The table lists the ionisation energy, band gap and electron affinity of 7 films that contain indium, calculated with revTPSS in VASP. Atomic positions and cell parameters were taken from earlier relaxations with PBE.

```
crystal           crystal structure                    film  ionisation energy (eV)  band gap (eV)  electron affinity (eV)
In2CdSe4(101)                 I-42m                  15.9 Å                    5.87            1.0                     4.8
InP(110)                zinc blende                   6.3 Å                    5.21            0.7                     4.5
InN(110)                zinc blende                   5.4 Å                    5.16            0.7                     4.5
Ga3InAs4(010)                    Cm                  10.4 Å                    5.07            1.1                     4.0
Al3In2N5(11-20)                   –  8 Å, In at the surface                    4.83            0.9                     3.9
InAlSb2(11-20)                  R3m                   9.1 Å                    4.80            0.9                     3.9
LaInCu2O4(11-20)                  –  8 Å, In at the surface                    4.99            1.4                     3.6
```

With 4.8 eV, the electron affinity of In2CdSe4(101) is the largest in the set. With 3.6 eV, that of LaInCu2O4(11-20) is the smallest. Crystals with a higher ionisation energy tend to have a larger electron affinity, although not without exception. Although the ionisation energy of LaInCu2O4(11-20) (4.99 eV) is higher than that of InAlSb2(11-20) (4.80 eV), the electron affinity of LaInCu2O4(11-20) (3.6 eV) is smaller than that of InAlSb2(11-20) (3.9 eV).